## Reading a table of crystals of three elements: formation energy and Debye temperature

For this exercise we take 13 crystals of three elements and tabulate their formation energy and Debye temperature. Every value was calculated with N12, using VASP 6.6.1.

```
crystal,formation energy (eV/atom),elastic Debye temperature (K)
MgHgTe2 (I-42d),-0.39,155.5
Al3BiAs2 (Imm2),-0.09,304.8
BaSiO3 (cubic perovskite),-2.54,676.4
LiGaSe2 (I-42d),-0.85,246.7
MgTiO3 (R3c),-2.89,703.1
Al3As2P (Imm2),-0.39,436.6
BaGeO3 (cubic perovskite),-2.13,577.8
InCuSe2 (P3m1),-0.32,208.5
AlAuTe2 (I-42d),-0.19,189.9
MgSiO3 (R3c),-2.66,1009.6
Al3SbAs2 (Imm2),-0.20,353.2
BaTiO3 (cubic perovskite),-3.06,611.9
BeCu3S4 (P-43m),-0.28,373.1
```

No crystal in the table exceeds the Debye temperature of MgSiO3, which is 1009.6 K, and none falls below that of MgHgTe2, which is 155.5 K. The Debye temperature and the formation energy broadly move in opposite directions: the crystals with a higher Debye temperature are, for the most part, those with a lower formation energy.

Compare Al3BiAs2 with MgHgTe2: Al3BiAs2 has the higher Debye temperature, 304.8 K as against 155.5 K, and yet its formation energy (−0.09 eV/atom) is higher than that of MgHgTe2 (−0.39 eV/atom). Averaged over the 5 crystals that contain oxygen, the Debye temperature comes to 715.8 K, compared with 283.5 K for the rest.